# Current results on Poisson's ratio, effective hole mass and effective electron mass for crystals that contain oxygen

I have now computed Poisson's ratio, effective hole mass and effective electron mass for 13 crystals that contain oxygen with PBE+D3(BJ), running the unnamed code, and the results are collected in the following table.

```
crystal	structure	Poisson's ratio	hole mass (mₑ)	electron mass (mₑ)
WMoO4	P-6m2	0.2680	0.5	0.6
ZnSn3O4	Pmm2	0.2524	0.7	0.5
As4S3O3	C2	0.2933	1.8	0.5
ZnCdSn2O6	R3	0.3608	2.6	0.2
La3YI4O4	I4mm	0.2153	0.6	0.9
MgCdH4O4	C2/m	0.2492	1.2	0.4
PbGeO3	Cmcm	0.2528	1.2	0.6
MgSn3O4	Cm	0.2897	1.6	0.4
Cd2Bi2BrClO4	Pm	0.3249	2.1	0.6
CsRb5O6	Imm2	0.3392	2.5	0.7
WMoO4	P-3m1	0.2681	0.5	0.6
LaBiI2O2	P4mm	0.2385	0.8	0.2
SnSb2O6	R3	0.3364	2.5	1.3
```

On the whole, a higher Poisson's ratio is mostly found in the crystals whose effective hole mass is larger. The trend fails for MgCdH4O4 and WMoO4 (P-3m1). MgCdH4O4 leads in effective hole mass, 1.2 mₑ to 0.5 mₑ, and yet its Poisson's ratio of 0.2492 is lower than the 0.2681 of WMoO4 (P-3m1).